## A table of outward shift of the neighbours and defect formation energy for point defects in crystals that contain iron

I calculated the outward shift of the neighbours and defect formation energy of 11 point defects in crystals that contain iron with SevenNet-l3i5, using SevenNet, and the values are collected below.

| crystal | crystal structure | defect | mean outward shift of neighbours (Å) | defect formation energy (eV) |
|---|---|---|---|---|
| ThFe2Si2 | I4/mmm | Si vacancy, cell of 24 atoms | 0.006 | 3.221 |
| ThFe2SiC | Cmcm | Th-on-Fe antisite, cell of 30 atoms | 0.140 | 3.166 |
| Li2Fe2AsP | Cmm2 | Fe-on-P antisite, +1% biaxial strain in the (110) plane, cell of 24 atoms | −0.062 | 3.038 |
| KFeSe2 | C2/c | Se vacancy, cell of 31 atoms | 0.208 | 1.666 |
| FePd3 | Cu3Au type | Fe vacancy, cell of 31 atoms | 0.019 | 1.580 |
| FeCoSi4 | R-3m | Fe vacancy, cell of 23 atoms | −0.047 | 1.368 |
| Fe2Ni3Pt3 | P-4m2 | Fe vacancy (next to 8 Ni and 4 Pt), −2% biaxial strain in the (001) plane, cell of 31 atoms | 0.001 | 1.352 |
| VFe2Sn | Heusler | V vacancy, cell of 31 atoms | 0.078 | 1.262 |
| FeNi4Pd2Pt | P4mm | Ni vacancy (next to 4 Ni, 4 Pd and 4 Pt), cell of 31 atoms | −0.019 | 1.022 |
| FeTe2 | Pnnm | Fe vacancy, cell of 23 atoms | 0.059 | 0.254 |
| FePd | R-3m | Fe-on-Pd antisite, cell of 32 atoms | −0.043 | 0.135 |

The largest outward shift of the neighbours I found is that of the Se vacancy in KFeSe2 (0.208 Å). The smallest outward shift of the neighbours is that of the Fe-on-P antisite in Li2Fe2AsP (−0.062 Å). I find no clear link between the defect formation energy and the outward shift of the neighbours in this set. The Si vacancy in ThFe2Si2 and the Th-on-Fe antisite in ThFe2SiC have nearly the same defect formation energy (3.221 eV and 3.166 eV) but clearly different outward shifts of the neighbours (0.006 Å and 0.140 Å).

Defect energies here are for neutral defects, with atoms exchanged with the pure elements.